## Computed values for nitrogen-doped crystals that contain oxygen: maximum atomic spin moment, gap between filled and empty levels and distance to the site's neighbours

The table below lists the calculated maximum atomic spin moment, gap between filled and empty levels and distance to the site's neighbours of 10 nitrogen-doped crystals that contain oxygen, obtained with r2SCAN in the unnamed plane-wave code.

```
crystal    crystal structure                     defect  max. spin moment of an atom (μB)  gap between filled and empty levels (eV)  mean distance to neighbours (Å)
PbO2                    Pbcn  N-doped, cell of 24 atoms                               0.9                                       0.0                           2.2283
HfO2                    Pbca  N-doped, cell of 48 atoms                               0.6                                       1.2                           2.2124
MgSc2GeO6             P2_1/c  N-doped, cell of 40 atoms                               0.6                                       1.8                           2.1193
MgZnO2                P4/mmm  N-doped, cell of 32 atoms                               0.4                                       0.4                           2.1125
Sc2AlGaO6                 Cm  N-doped, cell of 40 atoms                               0.5                                       1.2                           2.0725
MgZn2O3                 Pmm2  N-doped, cell of 48 atoms                               0.6                                       0.9                           2.0129
ScAlIn2O6              P-6m2  N-doped, cell of 30 atoms                               0.6                                       2.3                           1.9765
Y2Ti2O7                Fd-3m  N-doped, cell of 44 atoms                               0.6                                       1.3                           1.9662
Zn3CdO4                 P3m1  N-doped, cell of 48 atoms                               0.4                                       0.0                           1.9520
CaV2O5                  Pmmn  N-doped, cell of 32 atoms                               0.8                                       0.7                           1.5938
```

The mean gap between filled and empty levels is 1.8 eV among the 3 crystals that contain scandium and 0.6 eV among the rest. No obvious connection between the gap between filled and empty levels and the maximum atomic spin moment emerges from these values.